### Crystals of three elements and their minimum direct gap, density and volume per atom

We report the minimum direct gap, density and volume per atom of 6 crystals of three elements. The values were obtained from PW91 calculations in VASP.

| crystal | minimum direct gap (eV) | density (g/cm³) | volume per atom (Å³) |
|---|---|---|---|
| ScTaO4 (P-4m2) | 2.9 | 7.43 | 10.80 |
| LaScO3 (P3m1) | 3.7 | 5.45 | 14.14 |
| AlB2As3 (I-4m2) | 0.7 | 4.47 | 16.91 |
| MgAl2O4 (spinel) | 5.2 | 3.48 | 9.70 |
| NaScO2 (R-3m) | 4.6 | 3.46 | 12.00 |
| MgSiO3 (C2/c) | 4.8 | 3.01 | 11.08 |

There is a tendency for the minimum direct gap to be smaller where the density is higher. ScTaO4 and AlB2As3 run against this tendency. ScTaO4 has the higher density of the two (7.43 g/cm³ against 4.47 g/cm³), yet its minimum direct gap is larger (2.9 eV against 0.7 eV).